## Point defects in crystals that contain cobalt with their calculated change in volume per atom and distance to the site's neighbours

This table gives calculated change in volume per atom and distance to the site's neighbours for 17 point defects in crystals that contain cobalt. The method is PET-OMat-S, and the calculations were done in UPET 0.3.1.

| crystal | crystal structure | defect | change in volume (%) | mean distance to neighbours (Å) |
|---|---|---|---|---|
| TaNbCo6 | P4/mmm | 8.33% Cu | 0.9 | 2.5831 |
| CrCo2Si | Heusler | Sn-doped, cell of 32 atoms | 2.5 | 2.5644 |
| CoTe | NiAs type | 12.5% Fe | -0.2 | 2.6214 |
| CoNi3B2 | Fmm2 | 16.7% Cu | 1.1 | 2.4870 |
| Fe3Co | R-3m | 20% Ni | 0.0 | 2.4806 |
| Fe7Co | Im-3m | 14.3% Zn | 2.6 | 2.4830 |
| CoMoSi | half-Heusler | 25% Al | 1.3 | 2.4564 |
| Co | hcp | Mn-doped, cell of 36 atoms | 0.4 | 2.5043 |
| CoNiSi4 | R-3m | 25% As | 7.1 | 2.6309 |
| Co3Sn2S2 | R-3m | In-doped, cell of 28 atoms | 0.0 | 2.7666 |
| MnFeCo6 | Pmm2 | Ru-doped, cell of 32 atoms | 1.3 | 2.5223 |
| CoF2 | P4_2/mnm | Fe-doped, −1.6% biaxial strain in the (001) plane, cell of 24 atoms | 0.6 | 2.0757 |
| Al4CoAg | R-3m | Zn-doped, cell of 24 atoms | 1.7 | 2.5920 |
| Al2CoIr | P4/mmm | 12.5% Ga | 0.4 | 2.7233 |
| Co2NiIr | P3m1 | 25% Fe | 0.4 | 2.5527 |
| CrCoSi2 | P2_1 | 6.25% Sn | 2.9 | 2.7140 |
| Co7Cu3 | Amm2 | 7.14% Ni | 0.0 | 2.5146 |

CoNiSi4 with 25% As has the largest change in volume per atom in the table, 7.1 %. The smallest change in volume per atom belongs to CoTe with 12.5% Fe, at -0.2 %. Knowing the distance to the site's neighbours of a crystal here says little about its change in volume per atom.

Splitting the table helps here. The 4 crystals that contain silicon have a mean change in volume per atom of 3.4 %, the others one of 0.7 %. With 2.6214 Å and 2.6309 Å, CoTe with 12.5% Fe and CoNiSi4 with 25% As have almost equal distances to the site's neighbours. Their changes in volume per atom, -0.2 % and 7.1 %, are clearly apart.